### Table of volume per atom and density for crystals of space group P-3m1

PET-OMat-S calculations in UPET supplied the volume per atom and density of the 16 crystals of space group P-3m1 in the following table. Mean atomic masses were obtained from the formulae rather than computed.

```
crystal      volume per atom (Å³)  density (g/cm³)  mean atomic mass (u)
TaSn                        24.62            10.11                   150
TaWN2                       10.55            15.45                    98
Al2GaSb3                    23.94             5.65                    81
TaMo3N4                     10.29            10.58                    66
Co3Ni2                      10.79             9.05                    59
Ba3SrNb2O9                  16.39             5.60                    55
Nb8CN7                      10.96             8.08                    53
LuGa2InO6                   12.09             7.22                    53
VMo3N4                       9.76             8.39                    49
Ce2TiO6                     12.19             6.42                    47
Zr2TiC3                     12.12             6.08                    44
Hf3V3Al6C10                 11.07             6.62                    44
Co2NiSi6                    12.89             4.94                    38
Na2PdC2                     18.53             3.16                    35
Ti2CrCN2                     9.50             5.47                    31
Li2PdC2                     13.20             3.63                    29
```

- The density ranges from 3.16 g/cm³ for Na2PdC2 to 15.45 g/cm³ for TaWN2.
- On the whole, the mean atomic mass is higher where the density is higher.
- VMo3N4 and Al2GaSb3 do not fit the pattern. With 8.39 g/cm³, VMo3N4 has a higher density than Al2GaSb3 with 5.65 g/cm³, yet the mean atomic mass of VMo3N4 (49 u) is lower than that of Al2GaSb3 (81 u).
- Density is mean atomic mass over volume per atom, so the larger volume per atom of Al2GaSb3 (23.94 Å³ against 9.76 Å³ for VMo3N4) accounts for its lower density, even though its atoms are heavier.
- A further exception is Hf3V3Al6C10: its density of 6.62 g/cm³ is higher than the 5.60 g/cm³ of Ba3SrNb2O9, yet its mean atomic mass of 44 u is lower than the 55 u of Ba3SrNb2O9.
- Because the atoms of Ba3SrNb2O9 take up more room than those of Hf3V3Al6C10, at 16.39 Å³ compared with 11.07 Å³, Ba3SrNb2O9 is the less dense of the two in spite of its heavier atoms.
- Dividing the table by whether the crystals contain tantalum gives a mean density of 12.05 g/cm³ for the 3 that do and 6.18 g/cm³ for those that do not.